Table of density, band gap and Poisson's ratio for crystals that contain hydrogen

Using SIESTA with AM05, we calculated the density, band gap and Poisson's ratio of 7 crystals that contain hydrogen. The table summarises these values. One known feature of AM05 is that its band gaps are usually smaller than the measured values.

| crystal | density (g/cm³) | band gap (eV) | Poisson's ratio |
|---|---|---|---|
| NiH (rock salt) | 8.0 | 0.00 | 0.34 |
| VMoH (Cm) | 8.0 | 0.00 | 0.33 |
| LiH (rock salt) | 0.8 | 2.79 | 0.06 |
| K4HI3 (Pm-3m) | 2.6 | 3.05 | 0.27 |
| K4H3I (Pm-3m) | 1.8 | 3.10 | 0.23 |
| KH (rock salt) | 1.4 | 3.33 | 0.19 |
| NaH (rock salt) | 1.4 | 3.63 | 0.16 |

There is a general tendency for the density to be higher in crystals whose Poisson's ratio is higher. NiH has the highest Poisson's ratio of the table, 0.34. At the other end is LiH, with 0.06.